Electron affinity and band gap for a set of films that contain sulfur

This table holds 10 films that contain sulfur. For each one it gives the electron affinity and band gap, as calculated with r2SCAN in GPAW 26.7.0. Before these calculations, all structures had been relaxed with PBE.

```
crystal        crystal structure                     film  electron affinity (eV)  band gap (eV)
HfTiS4(010)                   Pc                   12.4 Å                     5.3          1.178
MgZnS2(001)                    –  10 Å, Zn at the surface                     5.1          0.749
Cu2SnS3(010)                  Cc                    5.8 Å                     4.8          0.231
MgCdS2(001)                    –  10 Å, Cd at the surface                     4.2          0.751
Pb6SeS5(100)                C2/m                   19.2 Å                     4.0          0.405
ScCuS2(11-20)               P3m1                    5.6 Å                     3.9          1.181
BiS2(001)                   C2/m                   22.0 Å                     3.8          1.433
BeS(110)             zinc blende                    8.6 Å                     3.6          3.203
ZnS(10-10)              wurtzite                   13.3 Å                     3.6          2.684
MgS(001)                       –  10 Å, Mg at the surface                     2.3          3.594
```

The band gap ranges from 0.231 eV for Cu2SnS3(010) to 3.594 eV for MgS(001). The table shows a trend. When the band gap is larger, the electron affinity is mostly smaller. Pb6SeS5(100) and HfTiS4(010) are a counterexample. With 1.178 eV against 0.405 eV, HfTiS4(010) has the larger band gap. But its electron affinity is larger: 5.3 eV, against 4.0 eV for Pb6SeS5(100). HfTiS4(010) and ScCuS2(11-20) have nearly the same band gap: 1.178 eV and 1.181 eV. Their electron affinity differs clearly, 5.3 eV against 3.9 eV.